The table lists the volume per atom and formation energy of 7 crystals of space group I4/mmm that contain fluorine, calculated with PET-MAD-S 1.6+D3(BJ) in UPET 0.3.1. Unlike the other columns, the mean atomic mass is not calculated but taken from the formula.

```
crystal  mean atomic mass (u)  volume per atom (Å³)  formation energy (eV/atom)
Ag5I4F                 106.59                  27.1                      −0.496
Ag5Br4F                 87.80                  23.2                      −0.620
SnF4                    38.94                  13.0                      −2.653
LiBrF                   35.28                  17.1                      −1.925
NaBrF                   40.63                  18.8                      −1.978
CsBrF                   77.27                  30.4                      −2.114
Ag5Cl4F                 70.01                  21.0                      −0.701
```

In general, the mean atomic mass is higher where the volume per atom is larger. The tendency does not hold for LiBrF and SnF4. Although LiBrF has a larger volume per atom, 17.1 Å³ against 13.0 Å³, its mean atomic mass of 35.28 u is lower than the 38.94 u of SnF4. The series Ag5Cl4F 21.0 Å³, Ag5Br4F 23.2 Å³, Ag5I4F 27.1 Å³ shows a volume per atom that rises with every step down the group.